For 7 crystals of space group R3m that contain sulfur, the lattice parameter a, formation energy and c-axis phonon-limited hole mobility at 300 K were calculated with r2SCAN+D3(BJ) in VASP. The values are given below. For the mobility, the bands were fitted to HSE06 in VASP, and the electron–phonon couplings come from a GGA in Quantum ESPRESSO.

\begin{tabular}{lrrr}
\hline
crystal & a (Å) & formation energy (eV/atom) & c-axis phonon-limited hole mobility at 300 K (cm²/(V s)) \\
\hline
In2SeS & 3.94 & -0.6991 & 212.4 \\
InS & 3.87 & -0.7471 & 181.1 \\
Ga2SeS & 3.67 & -0.7401 & 183.3 \\
Al2SeS & 3.65 & -0.9219 & 99.1 \\
GaS & 3.58 & -0.8243 & 158.1 \\
WTeS & 3.35 & -0.4677 & 89.0 \\
MoSeS & 3.24 & -0.8975 & 109.8 \\
\hline
\end{tabular}

Crystals with a higher c-axis phonon-limited hole mobility at 300 K mostly have a larger lattice parameter a as well. Against the tendency, the lattice parameter a of Ga2SeS is smaller than that of InS (3.67 Å against 3.87 Å), although Ga2SeS has the higher c-axis phonon-limited hole mobility at 300 K (183.3 cm²/(V s) against 181.1 cm²/(V s)).